# Computed change in volume per atom, density of states near the Fermi level and substitution energy of boron-doped crystals

In the unnamed code, we ran PBEsol calculations on 14 boron-doped crystals. The table holds the resulting change in volume per atom, density of states near the Fermi level and substitution energy.

<table>
<tr><th>crystal</th><th>crystal structure</th><th>defect</th><th>change in volume (%)</th><th>DOS within 0.4 eV of the Fermi level (states/eV per atom)</th><th>substitution energy (eV)</th></tr>
<tr><td>Ti6CN5</td><td>C2/m</td><td>B-doped, cell of 24 atoms</td><td>1.41</td><td>0.351</td><td>2.778</td></tr>
<tr><td>Zr2HfTi2N5</td><td>Cm</td><td>B-doped, cell of 30 atoms</td><td>1.22</td><td>0.361</td><td>2.841</td></tr>
<tr><td>Cr23C6</td><td>Fm-3m</td><td>B-doped, cell of 29 atoms</td><td>0.72</td><td>0.838</td><td>−0.132</td></tr>
<tr><td>NbSi3C4</td><td>P3m1</td><td>B-doped, cell of 32 atoms</td><td>0.57</td><td>0.283</td><td>0.849</td></tr>
<tr><td>Sr3MnN3</td><td>P6_3/m</td><td>B-doped, cell of 28 atoms</td><td>2.24</td><td>0.443</td><td>2.983</td></tr>
<tr><td>Si2GeC</td><td>R3m</td><td>B-doped, cell of 64 atoms</td><td>0.58</td><td>0.211</td><td>−1.258</td></tr>
<tr><td>Si5Pb3</td><td>Pmm2</td><td>B-doped, cell of 32 atoms</td><td>−2.91</td><td>0.281</td><td>0.335</td></tr>
<tr><td>Si9C</td><td>R3m</td><td>B-doped, cell of 40 atoms</td><td>0.28</td><td>0.095</td><td>−1.023</td></tr>
<tr><td>TaNbN2</td><td>P-6</td><td>B-doped, cell of 36 atoms</td><td>0.81</td><td>0.127</td><td>2.854</td></tr>
<tr><td>Ge2Sn</td><td>P3m1</td><td>B-doped, cell of 24 atoms</td><td>−4.03</td><td>0.132</td><td>1.394</td></tr>
<tr><td>Si5Sn</td><td>P-3m1</td><td>B-doped, cell of 36 atoms</td><td>−2.39</td><td>0.086</td><td>0.084</td></tr>
<tr><td>V3GeN</td><td>Cmcm</td><td>B-doped, cell of 30 atoms</td><td>0.63</td><td>0.751</td><td>2.122</td></tr>
<tr><td>Zr2Hf2CN3</td><td>R3m</td><td>B-doped, cell of 32 atoms</td><td>1.20</td><td>0.275</td><td>2.685</td></tr>
<tr><td>Co3CuN</td><td>Pm-3m</td><td>B-doped, cell of 40 atoms</td><td>0.59</td><td>1.098</td><td>1.085</td></tr>
</table>

The largest change in volume per atom in the table belongs to B-doped Sr3MnN3 and the smallest change in volume per atom to B-doped Ge2Sn. The substitution energy and the change in volume per atom tend to move together in this table, although not every pair of crystals follows the pattern. Not every pair fits. Take B-doped Ge2Sn (substitution energy 1.394 eV, change in volume per atom −4.03 %) and B-doped Cr23C6 (substitution energy −0.132 eV, change in volume per atom 0.72 %): B-doped Ge2Sn has the higher substitution energy, yet its change in volume per atom is smaller. In these calculations the defects are neutral, and the energies assume that atoms are exchanged with the pure elements.